## Ionisation energy, band gap and electron affinity of sheets that contain sulfur

For 11 sheets that contain sulfur, the ionisation energy, band gap and electron affinity given here were calculated with revPBE, using GPAW 26.7.0. All structures used here were previously relaxed with PBEsol.

```
crystal,ionisation energy (eV),band gap (eV),electron affinity (eV)
HfSnS4,6.44,0.31,6.135
ZrSnS4,6.46,0.36,6.096
HfSn2S6,6.74,1.11,5.628
HfMoSnS6,5.63,0.25,5.387
ZrHfS4,6.28,1.14,5.144
HfS2,6.23,1.16,5.074
MoS2,5.83,1.78,4.050
BePS3,5.90,2.18,3.723
Ga3Te2S,5.14,1.76,3.380
SnSO4,7.88,4.51,3.362
PbSO4,6.97,3.95,3.015
```

A tendency can be seen for the electron affinity to be smaller in those crystals whose band gap is larger. An exception is ZrSnS4 compared with HfMoSnS6: its band gap is larger, 0.36 eV against 0.25 eV, yet its electron affinity, 6.096 eV, is larger than the 5.387 eV of HfMoSnS6. At the upper end of the electron affinity values stands HfSnS4, with 6.135 eV. At the lower end stands PbSO4, with 3.015 eV.